The table lists density, transverse speed of sound, elastic constant C12 and elastic constant C13 for 14 crystals of space group R32. We compute every value with SevenNet-0, running SevenNet 0.13.0.

```
crystal      density (g/cm³)  transverse speed of sound (km/s)  C12 (GPa)  C13 (GPa)
YAlO3                  4.652                             3.975        134     111.57
ZnSnO3                 6.478                             2.498        144     102.48
RbZn2BCl2O3            2.834                             1.923         33      15.04
Co2Ru3Mo3             10.627                             2.448        208     233.26
ScInO3                 5.448                             3.309        141     110.99
SrY2B2O7               2.947                             2.077         52      45.33
CdSnO3                 6.854                             2.551        136     100.61
Ba3Cd3SiGe2            5.414                             1.658         36      25.17
Al2GaInO6              5.447                             3.704        173     119.84
RbZn2BBr2O3            3.259                             1.826         31      15.26
LuYO3                  7.246                             2.967        133      99.93
Ba3Cu3SiGe2            5.385                             1.754         30      29.55
AlInO3                 5.776                             3.595        154     111.58
Co5Pd                  9.420                             2.257        163     125.40
```

The density runs from 2.834 g/cm³ for RbZn2BCl2O3 up to 10.627 g/cm³ for Co2Ru3Mo3. When the elastic constant C12 goes up, the density mostly goes up with it. Not every pair follows it. Al2GaInO6 has an elastic constant C12 of 173 GPa and LuYO3 one of 133 GPa, but the density of Al2GaInO6 is 5.447 g/cm³, which is lower than the 7.246 g/cm³ of LuYO3. We get a mean density of 3.013 g/cm³ for the 3 crystals that contain boron and 6.613 g/cm³ for all the others.